# Crystals of three elements, volume per atom and density from calculation

The table lists the calculated volume per atom and density of 14 crystals of three elements, obtained with PBE in VASP. Mean atomic masses derive from the formulas, not from the calculations.

| crystal | structure | volume per atom (Å³) | mean atomic mass (u) | density (g/cm³) |
|---|---|---|---|---|
| Tm3ZrO | Pm-3m | 21.6 | 122.80 | 9.45 |
| Hf2SnTe2 | I4/mmm | 27.8 | 146.18 | 8.72 |
| WSiGe4 | P-3m1 | 17.8 | 83.74 | 7.82 |
| Cd3SnO | P4mm | 20.9 | 94.39 | 7.49 |
| Tl3Ge2H | P6/mmm | 30.9 | 126.57 | 6.79 |
| CdHg3S4 | P-43m | 26.8 | 105.30 | 6.53 |
| Sn2As2Te | P-4m2 | 30.6 | 102.97 | 5.58 |
| AlIn3As4 | P-43m | 27.9 | 83.89 | 4.98 |
| BeSn2S3 | P-62m | 20.6 | 57.10 | 4.60 |
| Cs3Bi2Br9 | P-3m1 | 42.2 | 109.70 | 4.32 |
| RbTlS | Immm | 46.2 | 107.30 | 3.86 |
| MgCdS4 | P6/mmm | 24.3 | 44.16 | 3.02 |
| Mg3Co2C | P4/mmm | 21.2 | 33.80 | 2.64 |
| Mg2BeS3 | P-62m | 19.0 | 25.63 | 2.24 |

In most cases the density is higher where the mean atomic mass is higher. The tendency does not hold for Cs3Bi2Br9 and WSiGe4: the mean atomic mass of Cs3Bi2Br9 is higher (109.70 u against 83.74 u), while its density is lower (4.32 g/cm³ against 7.82 g/cm³). That Cs3Bi2Br9 is less dense than WSiGe4 while having heavier atoms follows from its volume per atom, 42.2 Å³ against 17.8 Å³. Crystals that contain magnesium, 3 in number, average a density of 2.63 g/cm³, the others 6.38 g/cm³.